Quantum ESPRESSO 7.5 calculations at the vdW-DF3-opt2 level gave the density, minimum direct gap and mean nearest-neighbour distance of the 9 crystals that contain tellurium listed here. No calculation enters the mean atomic mass, which follows from the formula.

```
crystal        structure  mean atomic mass (u)  density (g/cm³)  minimum direct gap (eV)  mean nearest-neighbour distance (Å)
MgTe            wurtzite                  76.0             3.73                      2.4                               2.7978
Li2Ga2TeS3            C2                  47.1             3.55                      2.4                               2.3708
Li2Ga2TeSe3           C2                  64.7             4.36                      1.9                               2.4745
Li2Ga2TeO3            C2                  41.1             3.96                      1.9                               1.9583
ZnTe            wurtzite                  96.5             5.60                      1.1                               2.6471
ZnTe         zinc blende                  96.5             5.61                      1.1                               2.6477
Ge3Te2Se            P3m1                  92.0             5.93                      0.6                               2.7905
CdTe            wurtzite                 120.0             5.64                      0.5                               2.8410
CdAg2SiTe4         I-42m                 108.3             5.76                      0.2                               2.6444
```

Where the mean atomic mass is higher, the mean nearest-neighbour distance is mostly larger as well. Compare CdAg2SiTe4 and MgTe: the mean atomic mass is 108.3 u against 76.0 u, the mean nearest-neighbour distance 2.6444 Å against 2.7978 Å, so CdAg2SiTe4 combines a higher mean atomic mass with a mean nearest-neighbour distance that is smaller. The mean nearest-neighbour distance ranges from 1.9583 Å for Li2Ga2TeO3 to 2.8410 Å for CdTe.